## Calculated formation energies for crystals that contain lead

The table below gives the formation energies of 6 crystals that contain lead, calculated with PBEsol in Quantum ESPRESSO 7.5. The mean atomic mass follows from the formula of each crystal and was not calculated.

```
crystal	structure	formation energy (eV/atom)	mean atomic mass (u)
BaTi2PbO6	R3m	-2.80	54
BaTi2PbO6	Amm2	-2.81	54
BaCaPb2O6	P4/mmm	-1.65	69
Sn4Pb	I-4m2	0.08	136
Pb5TeSe2S2	I4mm	-0.48	139
Pb5TeSe2S2	R-3m	-0.51	139
```

A higher mean atomic mass usually goes with a higher formation energy in this table. This is a tendency, and it has exceptions. Pb5TeSe2S2 (R-3m) and Sn4Pb run against this: Pb5TeSe2S2 (R-3m) has the higher mean atomic mass (139 u against 136 u), yet its formation energy is lower (−0.51 eV/atom against 0.08 eV/atom). If we split the table, the 3 crystals that contain oxygen average −2.42 eV/atom in formation energy, and the rest average −0.30 eV/atom. The formation energy runs from −2.81 eV/atom for BaTi2PbO6 (Amm2) up to 0.08 eV/atom for Sn4Pb.